For 13 crystals that contain nitrogen, the minimum optical phonon frequency and mean nearest-neighbour distance were computed with UPET using PET-OMAD-S. The values are collected in the table below.

\begin{tabular}{lrrr}
\hline
crystal & structure & min. optical phonon at Γ (cm⁻¹) & mean nearest-neighbour distance (Å) \\
\hline
HfTi2TaN4 & P3m1 & 49.9 & 2.1483 \\
YAlIn2N4 & Pm & 84.0 & 2.0396 \\
ZrNbN2 & Pmm2 & 192.3 & 2.2328 \\
Al2Ga3AsN4 & R3m & 19.5 & 1.9785 \\
AlBAsN & R3m & 150.8 & 1.7887 \\
ZnGa2SnN4 & Pm & 99.5 & 1.9616 \\
ZnIn2SnN4 & Pm & 78.4 & 2.0699 \\
B3Bi3N8 & P-6 & -274.3 & 1.7326 \\
B3Sb2N5 & R3m & -34.0 & 1.7134 \\
GaCu3N & Pm-3m & -72.0 & 2.1212 \\
TaN & wurtzite & 106.1 & 1.9684 \\
Ge3Sn3N8 & C2 & 74.8 & 1.8880 \\
YAlGa2N4 & I-4m2 & -239.6 & 2.0316 \\
\hline
\end{tabular}

Ordering the crystals by mean nearest-neighbour distance does not bring any clear order into their values of minimum optical phonon frequency. Within this set, ZrNbN2 shows the highest minimum optical phonon frequency and B3Bi3N8 the lowest. By convention, the table lists imaginary phonon frequencies as negative numbers. A structure that shows one is therefore not stable in the form in which it was computed. Whether every crystal listed here can actually be made is not something such calculations reveal, and some are known only on paper.